# Sheets that contain iron: density of states near the Fermi level, energy above the bulk and maximum atomic spin moment

The table that follows gathers 11 sheets that contain iron together with their density of states near the Fermi level, energy above the bulk and maximum atomic spin moment. The values are not measured but calculated, with rev-vdW-DF2 as implemented in VASP.

| crystal | form | DOS within 0.2 eV of the Fermi level (states/eV per atom) | energy above the bulk (J/m²) | max. spin moment of an atom (μB) |
|---|---|---|---|---|
| MnFeTe2 | single layer | 0.633 | 0.5 | 2.093 |
| FeCl2 | 3 layers | 0.803 | 0.2 | 3.498 |
| Fe2AsCl | 4 layers | 0.513 | 0.4 | 2.295 |
| FeCuCl4 | single layer | 0.603 | 0.2 | 3.668 |
| FeBr2 | single layer | 0.940 | 0.2 | 3.452 |
| MnFeSe2 | 4 layers | 0.893 | 0.4 | 1.545 |
| FeC2S2N2 | single layer | 0.443 | 0.2 | 3.374 |
| Fe2AsI | 4 layers | 0.638 | 0.6 | 2.362 |
| FeTe | 3 layers | 0.685 | 0.4 | 2.014 |
| CdFeCl4 | single layer | 0.648 | 0.2 | 3.508 |
| LiFeI4 | 2 layers | 0.944 | 0.3 | 3.413 |

- Of the crystals in the table, FeCuCl4 has the largest maximum atomic spin moment, 3.668 μB, and MnFeSe2 the smallest, 1.545 μB.
- By and large, energy above the bulk and maximum atomic spin moment run against each other in this table.
- A counterexample: Fe2AsI (energy above the bulk 0.6 J/m², maximum atomic spin moment 2.362 μB) and MnFeSe2 (energy above the bulk 0.4 J/m², maximum atomic spin moment 1.545 μB). The energy above the bulk of Fe2AsI is higher, yet its maximum atomic spin moment is larger.